Computed minimum direct gap and electron affinity for a set of films that contain sulfur

The following table reports the minimum direct gap and electron affinity of 6 films that contain sulfur. All values were computed at the rVV10 level with Quantum ESPRESSO 7.5. The crystal structures had previously been relaxed with PBEsol.

| crystal | crystal structure | film | minimum direct gap (eV) | electron affinity (eV) |
|---|---|---|---|---|
| KCSN(010) | – | 13 Å, S at the surface | 4.097 | 2.006 |
| K4TeC4S3N4(010) | – | 13 Å, Te at the surface | 3.504 | 2.133 |
| Sb2TeSeS(010) | P2_1/m | 4.1 Å | 1.698 | 3.711 |
| Cd2SeS(11-20) | P3m1 | 8.4 Å | 1.591 | 4.450 |
| Al2CS(11-20) | R3m | 6.9 Å | 1.233 | 3.815 |
| SnPbSeS(11-20) | R3m | 10.5 Å | 0.688 | 4.042 |

Of all entries, Cd2SeS(11-20) shows the largest electron affinity, 4.450 eV, and KCSN(010) the smallest, 2.006 eV. For most of the crystals, a larger minimum direct gap goes together with a smaller electron affinity.

One departure from the trend involves Cd2SeS(11-20) and Al2CS(11-20): Cd2SeS(11-20) has the larger minimum direct gap of the two (1.591 eV versus 1.233 eV) but the larger electron affinity (4.450 eV versus 3.815 eV). The mean electron affinity is 4.068 eV for the 3 crystals that contain selenium and 2.651 eV for the rest of the set.